Table of band gaps: crystals that contain bromine

This table holds calculated band gaps for 8 crystals that contain bromine. The method was MS2, and the program was GPAW. All calculations use structures relaxed with PBE. Mean atomic masses come from the formulas, not from the calculations.

```
crystal     structure  band gap (eV)  mean atomic mass (u)
CsRb3I2Br2     I4/mmm           4.49                   100
Cs2Na2PBr        P4mm           0.80                    70
ScAlBr5Cl          P1           2.57                    63
ScAlBr4Cl2        P-1           2.62                    58
Rb2Na2PBr        P4mm           0.60                    55
Ti2PBr          P-6m2           0.00                    52
K2Na2PBr         P4mm           0.59                    39
NaLiBrCl          R3m           5.24                    36
```

Across these crystals, mean atomic mass and band gap appear unrelated. Mean band gap: 0.50 eV for the 4 crystals that contain phosphorus, 3.73 eV for the others.

For K2Na2PBr 0.59 eV, Rb2Na2PBr 0.60 eV, Cs2Na2PBr 0.80 eV, which differ only in one element from the same group, the band gap rises steadily. Of all entries, NaLiBrCl has the largest band gap (5.24 eV) and Ti2PBr the smallest (0.00 eV).